Below are Debye temperature and elastic constant C33 of 11 crystals that contain molybdenum, calculated with EAM using LAMMPS.

```
crystal  structure  elastic Debye temperature (K)  C33 (GPa)
NiMo2       I4/mcm                          496.0        375
W3Mo4          R3m                          414.7        472
W5Mo3          R32                          378.7        418
TaMo2        P-3m1                          375.4        394
TaMo2       I4/mmm                          369.5        371
TaW6Mo        R-3m                          369.5        479
TiPtMo2   P4_2/mmc                          351.1        406
Ta4WMo5     P4/mmm                          344.1        345
Ta3WMo3        R3m                          341.4        372
Ta5W4Mo     P4/mmm                          313.4        344
Pd5Mo        P-62m                          247.5        279
```

The elastic constant C33 and the Debye temperature tend to move together: higher elastic constant C33, higher Debye temperature. An exception: TaW6Mo has a higher elastic constant C33 than NiMo2 (479 GPa, 375 GPa), and still its Debye temperature is lower (369.5 K, 496.0 K). The Debye temperature ranges from 247.5 K for Pd5Mo to 496.0 K for NiMo2. With almost equal elastic constant C33 (375 GPa and 371 GPa), NiMo2 and TaMo2 (I4/mmm) still differ clearly in Debye temperature (496.0 K and 369.5 K).